**Calculated minimum direct gap and effective electron mass of crystals that contain barium**

For 12 crystals that contain barium, the table gives the minimum direct gap and effective electron mass as we calculate them with PBE, using CP2K. Before these calculations, r2SCAN relaxes all crystal structures.

```json
[
  {"crystal": "BaSrHfTiO6", "structure": "F-43m", "minimum direct gap (eV)": 2.43, "electron mass (mₑ)": 0.628},
  {"crystal": "Ba3SrSn2O8", "structure": "Amm2", "minimum direct gap (eV)": 2.72, "electron mass (mₑ)": 0.371},
  {"crystal": "Ba2MgTeO6", "structure": "Fm-3m", "minimum direct gap (eV)": 2.06, "electron mass (mₑ)": 0.336},
  {"crystal": "BaSnF6", "structure": "P2/m", "minimum direct gap (eV)": 0.91, "electron mass (mₑ)": 0.651},
  {"crystal": "BaTi2SnO6", "structure": "Amm2", "minimum direct gap (eV)": 2.05, "electron mass (mₑ)": 0.933},
  {"crystal": "Ba2SrTi3O9", "structure": "Amm2", "minimum direct gap (eV)": 2.38, "electron mass (mₑ)": 0.688},
  {"crystal": "Ba4Sn5PbO15", "structure": "P4/mmm", "minimum direct gap (eV)": 1.18, "electron mass (mₑ)": 0.168},
  {"crystal": "BaSrHfGeO6", "structure": "F-43m", "minimum direct gap (eV)": 4.26, "electron mass (mₑ)": 0.452},
  {"crystal": "BaSiF6", "structure": "P2/m", "minimum direct gap (eV)": 2.05, "electron mass (mₑ)": 0.525},
  {"crystal": "BaSrZr2O6", "structure": "Cmcm", "minimum direct gap (eV)": 3.50, "electron mass (mₑ)": 0.578},
  {"crystal": "BaHf2SnO6", "structure": "P4/mmm", "minimum direct gap (eV)": 3.00, "electron mass (mₑ)": 0.617},
  {"crystal": "BaSrHfSnO6", "structure": "Pmmm", "minimum direct gap (eV)": 3.50, "electron mass (mₑ)": 0.351}
]
```

The minimum direct gap is largest for BaSrHfGeO6, at 4.26 eV, and smallest for BaSnF6, at 0.91 eV. For these crystals, the effective electron mass tells us little about the minimum direct gap: the two show no clear relation. Among the crystals that contain strontium, 6 in all, the mean minimum direct gap is 3.13 eV. For the rest it is 1.88 eV.